The table lists the mean nearest-neighbour distance and density of 12 crystals that contain tin, as calculated with PBE in the unnamed code. No calculation is needed for the mean atomic mass, which is given by the formula. Not all of these crystals are necessarily possible to make. Calculations of this kind cannot show this, and some of the crystals exist only on paper.

```
crystal            mean atomic mass (u)  mean nearest-neighbour distance (Å)  density (g/cm³)
AuPtSnBi (P3m1)                     180                                 2.81           12.512
HfSnO4 (I4_1md)                      60                                 2.09            7.835
Sn3PbO8 (Cmmm)                       58                                 2.10            7.306
GaSn3 (Fm-3m)                       106                                 3.24            6.747
ZnSn (I-4m2)                         92                                 2.84            6.608
SiSn3O8 (P2/m)                       43                                 1.96            6.227
Ti5SnAs6 (C2/m)                      67                                 2.61            5.978
ZnSnO3 (Cm)                          46                                 1.99            5.857
HfSn3TeSe2S5 (P1)                    82                                 2.62            5.111
Ba4HgSnS6 (P-3m1)                    88                                 3.07            4.943
GeSnS2 (R-3m)                        64                                 2.79            4.717
Si3Sn (P3m1)                         51                                 2.44            3.518
```

A tendency can be seen for the mean nearest-neighbour distance to be larger in crystals whose mean atomic mass is higher. AuPtSnBi and Ba4HgSnS6 go against this. Although the mean atomic mass of AuPtSnBi (180 u) is higher than that of Ba4HgSnS6 (88 u), a smaller mean nearest-neighbour distance is obtained for AuPtSnBi: 2.81 Å against 3.07 Å. Among the listed crystals, the mean nearest-neighbour distance is largest for GaSn3, at 3.24 Å, and smallest for SiSn3O8, at 1.96 Å.